This table contains 8 films with (110) faces. Their work function and surface energy were not taken from experiment but calculated with PBEsol in PySCF 2.15.1.

| crystal | crystal structure | film | work function (eV) | surface energy (J/m²) |
|---|---|---|---|---|
| InAu(110) | P4/mmm | 10.4 Å | 4.33 | 0.43 |
| WMo(110) | CsCl type | 6.7 Å | 5.08 | 3.53 |
| W(110) | bcc | 11.2 Å | 4.98 | 3.70 |
| InAgAu(110) | half-Heusler | 9.0 Å | 4.51 | 0.80 |
| HfOs(110) | CsCl type | 4.6 Å | 4.47 | 2.70 |
| LiPb(110) | CsCl type | 7.4 Å | 3.99 | 0.52 |
| Sn(110) | I4_1/amd | 6.2 Å | 4.23 | 0.68 |
| Cu(110) | fcc | 6.3 Å | 4.53 | 1.83 |

For most crystals in the table, a higher surface energy is accompanied by a larger work function. Against this tendency, the work function of W(110) (4.98 eV) is smaller than that of WMo(110) (5.08 eV), even though the surface energy of W(110) (3.70 J/m²) is higher than that of WMo(110) (3.53 J/m²).